Listed here are the net spin moment per atom, degree of spin polarisation near the Fermi level and density of states near the Fermi level of 10 crystals that contain manganese, as obtained from LDA calculations run in FLEUR MaX-R8.1. The calculations used structures that had first been relaxed with PBE. Unlike the other columns, the mean atomic mass is taken from the formula, not from the calculations.

| crystal | net moment per atom (μB) | degree of spin polarisation (%) | mean atomic mass (u) | DOS within 0.2 eV of the Fermi level (states/eV per atom) |
|---|---|---|---|---|
| Mn2NiAg (P4/mmm) | 2.0 | 59.55 | 69 | 0.78 |
| Mn2CdNi (P4/mmm) | 1.9 | 56.01 | 70 | 0.92 |
| MnCo (C2/m) | 1.6 | 8.45 | 57 | 1.94 |
| MnCo2Pt (P4mm) | 1.6 | 16.46 | 92 | 1.36 |
| MnInPt (P6_3/mmc) | 1.3 | 37.65 | 122 | 0.65 |
| MnCoNi6 (P4/mmm) | 1.1 | 57.34 | 58 | 1.31 |
| MnPd2Sb (Heusler) | 1.1 | 19.21 | 97 | 0.46 |
| Mn6AlBSb (P-6) | 1.0 | 31.58 | 54 | 1.14 |
| NbMnRu2 (Heusler) | 1.0 | 62.60 | 87 | 0.79 |
| Mn5Pt2Re (P4/mmm) | 0.3 | 11.77 | 106 | 0.77 |

- The density of states near the Fermi level does not follow the degree of spin polarisation near the Fermi level in any clear way here.
- Averaged over the 3 crystals that contain nickel, the degree of spin polarisation near the Fermi level is 57.63 %. The remaining crystals give a mean of 26.82 %.
- The highest degree of spin polarisation near the Fermi level in the table belongs to NbMnRu2, at 62.60 %. The lowest belongs to MnCo, at 8.45 %.